**Calculated volume per atom and density across crystals of space group Ima2**

Using LDA in CP2K, we calculated the volume per atom and density of 6 crystals of space group Ima2, and the results are listed below. Mean atomic mass needs no calculation of the crystal. It is fixed by the formula.

```json
[
  {"crystal": "CoSnPb", "volume per atom (Å³)": 18.30, "density (g/cm³)": 11.6, "mean atomic mass (u)": 128},
  {"crystal": "In2PBr", "volume per atom (Å³)": 25.84, "density (g/cm³)": 5.5, "mean atomic mass (u)": 85},
  {"crystal": "GaInTeSe", "volume per atom (Å³)": 25.95, "density (g/cm³)": 6.3, "mean atomic mass (u)": 98},
  {"crystal": "InBAsP", "volume per atom (Å³)": 18.38, "density (g/cm³)": 5.2, "mean atomic mass (u)": 58},
  {"crystal": "GaInSb2", "volume per atom (Å³)": 30.74, "density (g/cm³)": 5.8, "mean atomic mass (u)": 107},
  {"crystal": "SiSeS", "volume per atom (Å³)": 24.62, "density (g/cm³)": 3.1, "mean atomic mass (u)": 46}
]
```

A higher mean atomic mass mostly comes with a higher density in this table, though not in every case. Exceptions exist. For GaInSb2, the mean atomic mass is 107 u and the density 5.8 g/cm³, for GaInTeSe they are 98 u and 6.3 g/cm³, so the mean atomic mass of GaInSb2 is higher while its density is lower. Although the atoms of GaInSb2 are heavier than those of GaInTeSe, GaInSb2 is less dense. This comes down to volume alone: 30.74 Å³ per atom against 25.95 Å³. Density is mean atomic mass divided by volume per atom, and here the volume difference wins. For density, the extremes are CoSnPb (11.6 g/cm³), with the highest value, and SiSeS (3.1 g/cm³), with the lowest value.